The table lists the formation energy and mean nearest-neighbour distance of 14 crystals of space group P4/mmm that contain nitrogen, which we calculate with MACE-MPA-0 in MACE 0.3.16. Unlike the other columns, the mean atomic mass results from the formula alone.

| crystal | mean atomic mass (u) | formation energy (eV/atom) | mean nearest-neighbour distance (Å) |
|---|---|---|---|
| Ca6TeCN2 | 40.8 | -0.5809 | 2.545 |
| ZrNbN2 | 53.0 | -1.3413 | 2.264 |
| ZrTaN2 | 75.0 | -1.3146 | 2.259 |
| ZrWN2 | 75.8 | -0.8435 | 2.235 |
| NbPbNO2 | 69.2 | -1.4717 | 2.225 |
| ZrVN2 | 42.5 | -1.2967 | 2.202 |
| ZrHfTi2N4 | 52.7 | -1.7292 | 2.195 |
| TiWN2 | 64.9 | -0.8977 | 2.140 |
| RuWN2 | 78.2 | 0.3419 | 2.127 |
| CrWN2 | 66.0 | -0.1895 | 2.102 |
| NbCrCN | 42.7 | -0.4492 | 2.091 |
| Mn6Zn2CN | 48.6 | -0.1789 | 2.083 |
| Co4Ni4CN | 49.7 | 0.1484 | 1.992 |
| ScNi4N5 | 35.0 | 0.3164 | 1.796 |

Sorting by mean nearest-neighbour distance, we find that the formation energy mostly falls as the mean nearest-neighbour distance rises. Ca6TeCN2 departs from this tendency. Its mean nearest-neighbour distance is larger than that of ZrHfTi2N4 (2.545 Å against 2.195 Å), but its formation energy is higher (-0.5809 eV/atom against -1.7292 eV/atom). Ca6TeCN2 has the largest mean nearest-neighbour distance in the table (2.545 Å), and ScNi4N5 has the smallest mean nearest-neighbour distance (1.796 Å). The mean nearest-neighbour distance barely separates TiWN2 (2.140 Å) from RuWN2 (2.127 Å), while the formation energy does: -0.8977 eV/atom against 0.3419 eV/atom.